The table below lists the formation energy, maximum zone-centre phonon frequency without LO shift and volume per atom of 12 crystals that contain germanium, calculated with SevenNet-l3i5 in SevenNet.

| crystal | structure | formation energy (eV/atom) | max. phonon at Γ, no LO shift (cm⁻¹) | volume per atom (Å³) |
|---|---|---|---|---|
| Li2MgGeO4 | C2/m | -2.115 | 596.2 | 9.179 |
| ZrGeO4 | P4/mmm | -2.085 | 655.9 | 10.506 |
| Zr2GeO6 | Immm | -2.493 | 643.5 | 10.772 |
| Cu4SiGeO8 | P3m1 | -1.093 | 808.3 | 10.983 |
| MgTi2GeO6 | R3 | -2.524 | 617.5 | 11.410 |
| GePbH2O4 | I-42d | -1.297 | 1359.7 | 12.061 |
| In2SiGeO7 | Cm | -1.936 | 1030.5 | 12.909 |
| CoW3Si6Ge2 | C2/m | -0.216 | 452.9 | 13.754 |
| Zr3Co3SiGe2 | P-6 | -0.722 | 362.9 | 15.312 |
| GePbO2 | Cmc2_1 | -1.072 | 521.5 | 17.129 |
| BeGeAs2 | R3m | -0.152 | 516.8 | 20.399 |
| Ge3Sn3As8 | R3 | 0.134 | 216.6 | 26.600 |

There is a general tendency for the formation energy to be higher in crystals whose volume per atom is larger, with some departures. One departure from the trend: MgTi2GeO6 has a larger volume per atom than ZrGeO4 (11.410 Å³ versus 10.506 Å³), while its formation energy is lower (-2.524 eV/atom versus -2.085 eV/atom).